The mean nearest-neighbour distance and surface energy of films with (111) faces

I used SevenNet with SevenNet-0 to calculate the mean nearest-neighbour distance and surface energy for 14 films with (111) faces. The table gives the values I obtained.

```
crystal        crystal structure    film  mean nearest-neighbour distance (Å)  surface energy (J/m²)
CeB6(111)                  Pm-3m   4.8 Å                                1.770                  1.568
CoCu3(111)            Cu3Au type   8.2 Å                                2.509                  1.424
FePd3(111)            Cu3Au type   4.4 Å                                2.499                  1.143
In8Ag3Au(111)              Pm-3m   3.8 Å                                2.867                  0.398
Cu2O(111)                  Pn-3m  10.0 Å                                1.848                  0.700
Cu(111)                      fcc   8.4 Å                                2.551                  1.302
NiSi2(111)              fluorite   6.2 Å                                2.328                  0.824
Ge(111)                    Pm-3m   4.6 Å                                2.572                  0.456
LaPb3(111)            Cu3Au type   8.6 Å                                3.279                  0.398
BaF2(111)               fluorite  14.5 Å                                2.690                  0.301
La3In(111)            Cu3Au type  14.7 Å                                3.514                  0.489
InAg3(111)            Cu3Au type  14.7 Å                                2.981                  0.561
Fe3Si(111)            Cu3Au type   6.2 Å                                2.491                  1.762
CoSi2(111)              fluorite  15.5 Å                                2.300                  0.859
```

The surface energy ranges from 0.301 J/m² for BaF2(111) to 1.762 J/m² for Fe3Si(111). The surface energy and the mean nearest-neighbour distance mostly move in opposite directions: when the surface energy is higher, the mean nearest-neighbour distance is usually smaller. For CoCu3(111) and Cu2O(111), the relation is reversed. The surface energy of CoCu3(111) is higher (1.424 J/m² against 0.700 J/m²), but its mean nearest-neighbour distance is larger (2.509 Å against 1.848 Å). Averaged over the 3 crystals that contain indium, the surface energy is 0.483 J/m². For the remaining crystals the average is 0.976 J/m².